### Films that contain silicon, calculated electron affinity, mean nearest-neighbour distance, band gap and surface energy

For 11 films that contain silicon, the electron affinity, mean nearest-neighbour distance, band gap and surface energy were calculated with PBEsol in VASP and are given in the table.

```
crystal	crystal structure	film	electron affinity (eV)	mean nearest-neighbour distance (Å)	band gap (eV)	surface energy (J/m²)
Mg4SiGe(11-20)	R-3m	4.5 Å	3.4	2.68	0.4	0.798
HfSiC2(11-20)	P3m1	6.7 Å	2.7	1.90	1.2	1.627
BaMgSi(100)	P4/nmm	4.6 Å	1.6	2.83	0.4	0.647
Si9C(100)	Imm2	3.7 Å	4.5	2.09	0.7	1.110
MgSiN2(11-20)	P3m1	4.6 Å	3.6	1.77	1.5	1.377
SiO2(100)	I4_1/amd	7.0 Å	2.8	1.70	4.3	1.325
CaLi4MgSi2(11-20)	R3m	9.0 Å	3.3	2.64	0.2	0.761
Si3GeC2(100)	Imm2	6.4 Å	4.8	1.92	0.3	1.624
TiSiO4(110)	Imm2	4.9 Å	5.6	1.66	0.6	1.282
MgSiO3(100)	C2/m	12.3 Å	3.2	1.71	4.5	0.245
SiGeO4(010)	P2_1/c	6.5 Å	5.5	1.76	3.0	1.163
```

Band gap ranges from 0.2 eV for CaLi4MgSi2(11-20) to 4.5 eV for MgSiO3(100). The tendency is clear but not strict: a larger mean nearest-neighbour distance usually means a smaller band gap. Compare MgSiN2(11-20) with TiSiO4(110): mean nearest-neighbour distance 1.77 Å against 1.66 Å, band gap 1.5 eV against 0.6 eV. The mean nearest-neighbour distance of MgSiN2(11-20) is larger, yet its band gap is larger. Mean band gap: 3.1 eV for the 4 crystals that contain oxygen, 0.7 eV for the rest.